**Results for calcium vacancies: density of states near the Fermi level and outward shift of the neighbours**

The values below were calculated, not measured. They cover density of states near the Fermi level and outward shift of the neighbours for 9 calcium vacancies and were obtained with r2SCAN in VASP.

```
crystal    crystal structure                                      defect  DOS within 0.4 eV of the Fermi level (states/eV per atom)  mean outward shift of neighbours (Å)
SrCa                  P4/mmm                Ca vacancy, cell of 31 atoms                                                        1.2                                 0.016
Ca6SiBiN2              Fm-3m                Ca vacancy, cell of 39 atoms                                                        0.6                                 0.147
CaAg                    Cmcm                Ca vacancy, cell of 23 atoms                                                        0.5                                 0.041
CaCo2P2               I4/mmm                Ca vacancy, cell of 24 atoms                                                        0.5                                -0.004
CaN2                  I4/mmm                Ca vacancy, cell of 23 atoms                                                        0.4                                 0.038
Ca2Ge2Sn              P4/mbm                Ca vacancy, cell of 29 atoms                                                        0.4                                -0.022
CaCuSb              P6_3/mmc                Ca vacancy, cell of 23 atoms                                                        0.3                                -0.022
Ca3LaSi8               P-4m2  Ca vacancy (site 2 of 2), cell of 23 atoms                                                        0.3                                -0.035
CaCuP               P6_3/mmc                Ca vacancy, cell of 23 atoms                                                        0.2                                -0.021
```

A tendency showed between outward shift of the neighbours and density of states near the Fermi level: the two mostly rose together. Against this tendency, the Ca vacancy in CaAg had a larger outward shift of the neighbours than the Ca vacancy in SrCa (0.041 Å and 0.016 Å) but a lower density of states near the Fermi level (0.5 states/eV per atom and 1.2 states/eV per atom). The density of states near the Fermi level ranged from 0.2 states/eV per atom for the Ca vacancy in CaCuP to 1.2 states/eV per atom for the Ca vacancy in SrCa.